**Volume per atom and density of crystals of three elements**

For 12 crystals of three elements I give here the volume per atom and density. The values come from my own calculations with PBEsol, run in VASP. The mean atomic mass in the table is not a result of the calculations. It follows directly from the formula.

```
crystal	structure	mean atomic mass (u)	volume per atom (Å³)	density (g/cm³)
HfTaC2	R-3m	95.9	11.5	13.82
Na2PtC2	P-3m1	53.0	18.2	4.85
GaInSb2	P4/mmm	107.0	25.5	6.97
Ru4SiGe3	R3	81.3	13.8	9.78
AgNbO3	Cmcm	49.8	11.9	6.95
Mg2PtPb	P6_3/mmc	112.7	20.4	9.19
CoPtSi2	Pm	77.5	13.1	9.83
Ag3SbTe4	Pm-3m	119.5	25.3	7.84
Y2In5N7	R-3m	60.7	13.0	7.73
LiSbTe2	Pmma	96.0	27.4	5.81
Ni4Ag5Sn3	P3m1	94.2	15.6	10.03
Fe2Te3S	Pm	87.8	18.6	7.83
```

Of the crystals listed, LiSbTe2 has the largest volume per atom, 27.4 Å³, and HfTaC2 the smallest, 11.5 Å³. I see a general tendency for the mean atomic mass to be higher in crystals whose volume per atom is larger. The mean atomic mass of Na2PtC2 is lower than that of HfTaC2 (53.0 u against 95.9 u), even though Na2PtC2 has the larger volume per atom (18.2 Å³ against 11.5 Å³). The 3 crystals that contain antimony have a mean volume per atom of 26.1 Å³. The others average 15.1 Å³.